For 13 crystals of space group Cm, the formation energy and volume per atom were calculated with r2SCAN+D3(BJ) in VASP 6.6.1 and are given in the table. The mean atomic mass column follows directly from each formula.

<table>
<tr><th>crystal</th><th>mean atomic mass (u)</th><th>formation energy (eV/atom)</th><th>volume per atom (Å³)</th></tr>
<tr><td>Ga2In2Te2SeS</td><td>91.91</td><td>−0.527</td><td>29.22</td></tr>
<tr><td>HfSn2SeS5</td><td>72.80</td><td>−0.942</td><td>23.52</td></tr>
<tr><td>WMoTeS3</td><td>83.93</td><td>−0.793</td><td>19.88</td></tr>
<tr><td>Nb4TeSe4S3</td><td>75.94</td><td>−1.028</td><td>21.93</td></tr>
<tr><td>ZrMoS4</td><td>52.57</td><td>−1.225</td><td>19.72</td></tr>
<tr><td>PtSn3Se2S6</td><td>75.13</td><td>−0.526</td><td>22.68</td></tr>
<tr><td>AlIn7Te8</td><td>115.72</td><td>−0.445</td><td>35.46</td></tr>
<tr><td>BiSbS4</td><td>76.50</td><td>−0.373</td><td>23.83</td></tr>
<tr><td>NbWS4</td><td>67.50</td><td>−1.122</td><td>18.49</td></tr>
<tr><td>Bi6Te3Se2S4</td><td>128.19</td><td>−0.343</td><td>29.57</td></tr>
<tr><td>In5BiTe9</td><td>128.77</td><td>−0.360</td><td>32.45</td></tr>
<tr><td>Pt4TeSe7</td><td>121.73</td><td>−0.436</td><td>21.35</td></tr>
<tr><td>VWS4</td><td>60.50</td><td>−1.012</td><td>17.37</td></tr>
</table>

- Formation energy ranges from −1.225 eV/atom for ZrMoS4 to −0.343 eV/atom for Bi6Te3Se2S4.
- Crystals with a higher formation energy mostly have a higher mean atomic mass as well.
- An exception: HfSn2SeS5, with formation energy −0.942 eV/atom, has a mean atomic mass of 72.80 u, while Nb4TeSe4S3, with formation energy −1.028 eV/atom, has 75.94 u. So HfSn2SeS5 has the higher formation energy, but its mean atomic mass is lower.
- The trend fails for PtSn3Se2S6 and WMoTeS3 as well: although PtSn3Se2S6 has the higher formation energy of the two (−0.526 eV/atom, compared with −0.793 eV/atom for WMoTeS3), its mean atomic mass of 75.13 u is lower than the 83.93 u of WMoTeS3.